MACE-MPA-0 calculations in MACE 0.3.16 gave the transverse speed of sound, shear modulus and minimum optical phonon frequency listed here for 16 crystals of space group P2/m. Mean atomic mass is fixed by the formula and is not a result of the calculations.

```
crystal     mean atomic mass (u)  transverse speed of sound (km/s)  shear modulus (GPa)  min. optical phonon at Γ (cm⁻¹)
BeSnPb2Te4                 131.6                             1.420                   14                           -268.0
MgSnPb2Te4                 133.5                             1.721                   20                             28.1
ZrNb3                       92.5                             1.636                   21                             96.1
NaLiIr2O4                   59.8                             2.147                   42                             72.2
Co2RhRu                     80.5                             2.308                   54                            -78.1
Y2GaInN4                    52.3                             2.885                   55                            -42.9
ScAlCu2O4                   32.9                             3.532                   58                             91.3
ZrTa2NbN4                   75.3                             2.308                   59                           -141.6
TaNb2VO8                    45.5                             3.159                   62                             48.6
Ti3Nb2Ru5                   83.5                             2.706                   67                             85.2
Ti3TaO8                     37.7                             3.820                   82                             60.3
ZrTiCr2N4                   37.4                             3.826                   94                             44.2
Ru5Si3Ge2                   73.5                             3.307                  102                             97.3
CoNi2Pt                     92.8                             2.899                  105                             87.5
Hf2TiVN4                    64.0                             3.455                  121                             70.9
NbCrMo2N4                   49.1                             4.348                  156                            -61.9
```

No clear trend connects shear modulus with minimum optical phonon frequency in this table. ScAlCu2O4 (58 GPa) and ZrTa2NbN4 (59 GPa) hardly differ in shear modulus, but their minimum optical phonon frequency is 91.3 cm⁻¹ and -141.6 cm⁻¹.

In this table a negative frequency denotes an imaginary mode. Its presence means the structure is unstable as given.